## Computed effective hole mass, volume per atom and effective electron mass for a set of crystals that contain phosphorus

Calculations with PBE in Quantum ESPRESSO 7.5 gave the effective hole mass, volume per atom and effective electron mass of the 11 crystals that contain phosphorus shown below.

```
crystal       structure  hole mass (mₑ)  volume per atom (Å³)  electron mass (mₑ)
Al2In2AsP3          R3m             0.2                24.187                0.10
AlGa2In2P5          R3m             0.2                23.082                0.09
AlGa2As2P          Imm2             0.2                22.680                0.07
Al3As2P            P3m1             0.3                22.623                0.33
Ga4AsP3           P-43m             0.2                21.584                0.09
AlP         zinc blende             0.3                20.858                0.33
GaP            wurtzite             0.2                20.844                0.18
Ba3GaPO7         P6_3mc             5.9                18.631                0.50
B6Sb3AsP2          P31m             0.3                15.320                0.34
Bi2AsPO8             C2             1.6                14.955                0.88
B4PN3             P-43m             0.4                 7.392                0.36
```

No crystal in the table exceeds the volume per atom of Al2In2AsP3, which is 24.187 Å³. None falls below that of B4PN3, which is 7.392 Å³. The effective electron mass and the volume per atom broadly move in opposite directions across the table.

Al2In2AsP3 and AlGa2As2P depart from this. Al2In2AsP3 has the larger effective electron mass (0.10 mₑ against 0.07 mₑ), yet its volume per atom is larger (24.187 Å³ against 22.680 Å³). For the 5 entries that contain aluminium, the mean volume per atom comes to 22.686 Å³. For the rest it is 16.454 Å³.